The table lists the surface energy and mean nearest-neighbour distance of 7 films with (100) faces that contain fluorine, which I calculated with SevenNet-0 in SevenNet 0.13.0.

| crystal | crystal structure | film | surface energy (J/m²) | mean nearest-neighbour distance (Å) |
|---|---|---|---|---|
| HfNF(100) | Pmn2_1 | 6.6 Å | 1.32 | 1.991 |
| MgZnF4(100) | P-42_1m | 9.5 Å | 0.56 | 1.989 |
| MgF2(100) | rutile | 9.4 Å | 0.67 | 1.969 |
| Li2AgF6(100) | P4_2/mnm | 9.5 Å | 0.26 | 1.949 |
| PdF4(100) | I4_1md | 9.9 Å | 0.30 | 1.927 |
| KAlF4(100) | I-4m2 | 11.0 Å | 0.20 | 1.878 |
| AlFeF5(100) | Immm | 7.2 Å | 0.53 | 1.821 |

Of all entries, HfNF(100) shows the largest mean nearest-neighbour distance, at 1.991 Å, while the smallest mean nearest-neighbour distance belongs to AlFeF5(100), at 1.821 Å. Most crystals with a higher surface energy also have a larger mean nearest-neighbour distance. One exception is AlFeF5(100): its surface energy is higher than that of Li2AgF6(100) (0.53 J/m² against 0.26 J/m²), yet its mean nearest-neighbour distance is smaller (1.821 Å against 1.949 Å).